Band gaps: crystals of space group R32 that contain oxygen

This table holds calculated band gaps for 11 crystals of space group R32 that contain oxygen. The method is PBE, and the program is GPAW. Structure relaxation was done separately, with PBEsol. Unlike the other columns, the mean atomic mass is taken from the formula alone.

| crystal | band gap (eV) | mean atomic mass (u) |
|---|---|---|
| BaNbAl2O6 | 0.000 | 38.0 |
| RbBe2BO3F2 | 6.182 | 22.3 |
| KBe2BO3F2 | 6.279 | 17.1 |
| CsBe2BO3F2 | 6.198 | 27.5 |
| ScIn3O6 | 2.270 | 48.5 |
| LiTa2CuO6 | 0.925 | 52.8 |
| Al2SnPbO6 | 0.000 | 47.6 |
| LaYGa2O6 | 3.915 | 46.3 |
| BaHfTi2O6 | 0.000 | 50.8 |
| AlIn3O6 | 1.836 | 46.7 |
| ZnSiO3 | 3.276 | 28.3 |

Crystals with a higher mean atomic mass mostly have a smaller band gap. BaNbAl2O6 and ScIn3O6 are one counterexample. The mean atomic mass of ScIn3O6 (48.5 u) is higher than that of BaNbAl2O6 (38.0 u), but the band gap of ScIn3O6 (2.270 eV) is larger than that of BaNbAl2O6 (0.000 eV). Compare LiTa2CuO6 with Al2SnPbO6 as well. The mean atomic mass is higher for LiTa2CuO6 (52.8 u) than for Al2SnPbO6 (47.6 u), and still the band gap of LiTa2CuO6 is larger: 0.925 eV against 0.000 eV.